### Crystals of space group C2: Poisson's ratio, longitudinal speed of sound, band gap and shear modulus

I calculated the Poisson's ratio, longitudinal speed of sound, band gap and shear modulus of 12 crystals of space group C2 with PBEsol, using the unnamed plane-wave code, and put the results in the table below.

```
crystal	Poisson's ratio	longitudinal speed of sound (km/s)	band gap (eV)	shear modulus (GPa)
TiNbSi3Ge	0.194	7.61	0.00	125
Al2Ga3InP6	0.264	6.22	1.46	46
Al2Ga4As3P3	0.253	5.75	1.30	46
Y2ScCuAg2O6	0.372	5.59	2.34	35
Al2Cu2TeS3	0.321	5.41	1.14	32
Hf6Ta2Si2GeC	0.225	5.01	0.00	116
Li2ZnSiSe2S2	0.318	4.59	2.16	19
Cd2Ge2As3P	0.292	4.40	0.00	31
Ga3AsP2O12	0.223	4.30	3.82	25
In2Cu2Se3S	0.340	4.18	0.00	24
Cd2As3P	0.294	3.68	0.41	22
Li2In4Bi2SeS3	0.327	3.10	0.00	13
```

The mean band gap is 2.19 eV among the 3 crystals that contain gallium, against 0.67 eV among those that don't. I can't see any clear relation between the band gap and the longitudinal speed of sound in this table.

Whether all of these crystals can be made is not something these calculations show. Some of them exist only on paper.